For 6 crystals that contain arsenic, we calculated the densities of states near the Fermi level with revTPSS, using VASP. The results are collected in the table that follows. The atomic positions and cell shapes come from an earlier relaxation with r2SCAN, a different method from the one used for the values themselves. The mean atomic mass in the table is not a result of the calculations. It follows directly from the chemical formula.

| crystal | structure | DOS within 0.2 eV of the Fermi level (states/eV per atom) | mean atomic mass (u) |
|---|---|---|---|
| CoAsS | Pmn2_1 | 0.07 | 55.3 |
| CoAsS | P2/m | 0.48 | 55.3 |
| KLaAs | Imm2 | 0.60 | 84.3 |
| SbAsTe2Se | Imm2 | 0.54 | 106.2 |
| CoPdBiAs | Pmm2 | 0.74 | 112.3 |
| LuPb2AsSe6 | P4/mmm | 0.68 | 113.8 |

The density of states near the Fermi level ranges from 0.07 states/eV per atom for CoAsS (Pmn2_1) up to 0.74 states/eV per atom for CoPdBiAs. There is a general tendency in the table for a higher density of states near the Fermi level to go along with a higher mean atomic mass. One exception is KLaAs. Its density of states near the Fermi level of 0.60 states/eV per atom is higher than the 0.54 states/eV per atom of SbAsTe2Se, but its mean atomic mass, at 84.3 u, is lower than that of SbAsTe2Se, at 106.2 u.